Calculated with PBEsol in GPAW 26.7.0, the band gap and extinction coefficient at 589 nm of 10 crystals of four elements are collected in the table below. Mean atomic mass in the table comes from the chemical formula, not from the calculations.

```
crystal	structure	mean atomic mass (u)	band gap (eV)	extinction coefficient at 589 nm
Ge8TeSe2S5	Cm	64.18	0.2	4.262
LuY2AlN	P4/mmm	78.75	0.0	3.621
BaSrSb2O6	Cm	56.45	0.8	1.829
ZnIn2SnSb4	Amm2	112.60	0.0	1.368
Cu2HgSnS4	I-4	71.83	0.0	1.128
Cu2ZnSnS4	Ama2	54.93	0.0	0.769
Mg4ZnHgO6	P-3m1	38.27	1.2	0.387
SrCaTi2O6	P4/mmm	31.94	1.9	0.002
KNa3H4S4	P1	20.03	3.0	0.000
CaNbVO6	Cm	31.10	2.6	0.000
```

Mean extinction coefficient at 589 nm: 0.554 for the 4 crystals that contain oxygen, 1.858 for all others. By and large, mean atomic mass increases along with extinction coefficient at 589 nm across these crystals. Against the tendency, Ge8TeSe2S5 shows a higher extinction coefficient at 589 nm than ZnIn2SnSb4 (4.262 vs. 1.368), while its mean atomic mass is lower (64.18 u vs. 112.60 u). Measured band gaps are usually larger than those from PBEsol.